## Crystals of two elements: maximum atomic spin moment, Fermi velocity and density of states near the Fermi level

The table lists the maximum atomic spin moment, Fermi velocity and density of states near the Fermi level of 12 crystals of two elements, calculated with WC in FLEUR. Relaxed structures from PBEsol served as input for the calculations reported here. The column for the mean atomic mass is derived from the chemical formula of each crystal.

```
crystal           max. spin moment of an atom (μB)  mean atomic mass (u)  mean Fermi velocity (×10⁵ m/s)  DOS within 0.2 eV of the Fermi level (states/eV per atom)
CoNi3 (P4/mmm)                               1.779                    59                            1.89                                                        1.5
VAu2 (Immm)                                  1.432                   148                            2.25                                                        1.1
Ni3Au (R-3m)                                 0.695                    93                            2.35                                                        1.5
CrSe (NiAs type)                             2.736                    65                            2.85                                                        0.9
FeNi (P4/nmm)                                2.352                    57                            2.98                                                        1.0
CrFe3 (R-3m)                                 1.964                    55                            3.09                                                        1.1
TiCo (CsCl type)                             0.721                    53                            3.25                                                        1.1
MnAs (NiAs type)                             2.499                    65                            3.31                                                        0.7
FePt3 (C2/m)                                 3.036                   160                            3.50                                                        1.1
Al3Co (R-3m)                                 0.545                    35                            5.09                                                        0.5
MnPt (CsCl type)                             3.785                   125                            5.63                                                        0.6
MnPd (CsCl type)                             3.847                    81                            5.91                                                        0.6
```

Among the listed crystals, the Fermi velocity of MnPd is highest and that of CoNi3 is lowest, with 5.91 ×10⁵ m/s and 1.89 ×10⁵ m/s respectively. The density of states near the Fermi level and the Fermi velocity largely run in opposite directions: the higher the Fermi velocity, the lower the density of states near the Fermi level in most cases. Against this tendency, the density of states near the Fermi level of FePt3 (1.1 states/eV per atom) is higher than that of CrSe (0.9 states/eV per atom), even though the Fermi velocity of FePt3 (3.50 ×10⁵ m/s) is higher than that of CrSe (2.85 ×10⁵ m/s). The Fermi velocity of TiCo is 3.25 ×10⁵ m/s and that of MnAs is 3.31 ×10⁵ m/s, so the two are close in this respect. Their density of states near the Fermi level, however, is 1.1 states/eV per atom and 0.7 states/eV per atom respectively. When the table is divided into the 3 crystals that contain manganese and the rest, mean values of the Fermi velocity of 4.95 ×10⁵ m/s and 3.03 ×10⁵ m/s are found.